## Volume per atom, Debye temperature and shear modulus across a set of crystals that contain tungsten

For 6 crystals that contain tungsten I calculated the volume per atom, Debye temperature and shear modulus with PBEsol, using VASP. The results are in the table.

| crystal | structure | volume per atom (Å³) | elastic Debye temperature (K) | shear modulus (GPa) |
|---|---|---|---|---|
| PtW | Pmma | 15.06 | 377.03 | 164 |
| Pt2W | Immm | 14.97 | 367.94 | 158 |
| WPN | P3m1 | 12.17 | 546.70 | 150 |
| TiWC | P3m1 | 12.31 | 487.24 | 126 |
| Ni8WMo | P4/m | 11.25 | 454.41 | 103 |
| Na4WMoO8 | F-43m | 13.48 | 368.62 | 31 |

The volume per atom ranged from 11.25 Å³ for Ni8WMo up to 15.06 Å³ for PtW. There was a general tendency for a higher Debye temperature to go with a smaller volume per atom. One exception was PtW: its Debye temperature was higher than that of Pt2W (377.03 K against 367.94 K), yet its volume per atom was larger (15.06 Å³ against 14.97 Å³).